Listed below are 14 crystals of space group Pmm2 with their minimum direct gaps, as calculated with PBEsol in SIESTA. The crystal structures had been relaxed beforehand with PBE. The mean atomic mass was not a calculated result. It followed directly from the chemical formula.

\begin{tabular}{lrr}
\hline
crystal & mean atomic mass (u) & minimum direct gap (eV) \\
\hline
Li2TaNbO6 & 38.37 & 1.861 \\
Sr2ZrTiO6 & 41.03 & 2.821 \\
Sr2TiSnO6 & 43.78 & 2.797 \\
Sr2ZrSnO6 & 48.12 & 2.498 \\
TaNbO5 & 50.55 & 2.166 \\
Ba2ZrTiO6 & 50.97 & 2.698 \\
W3MoO12 & 52.47 & 0.178 \\
Ta3NbO10 & 56.84 & 2.345 \\
SrZr2PbO6 & 57.33 & 3.250 \\
Ta2O5 & 63.13 & 2.528 \\
SrHf2SnO6 & 65.93 & 3.084 \\
TiSnPb2O6 & 67.70 & 1.660 \\
HfSnPb2O6 & 80.76 & 1.976 \\
Cs2Pb2I3Cl3 & 116.73 & 1.819 \\
\hline
\end{tabular}

No clear relation between the minimum direct gap and the mean atomic mass appeared in this table. Divided into the 5 crystals that contain strontium and the remaining ones, the table gave mean values of minimum direct gap of 2.890 eV and 1.915 eV. The largest minimum direct gap was calculated for SrZr2PbO6, at 3.250 eV, and the smallest minimum direct gap for W3MoO12, at 0.178 eV.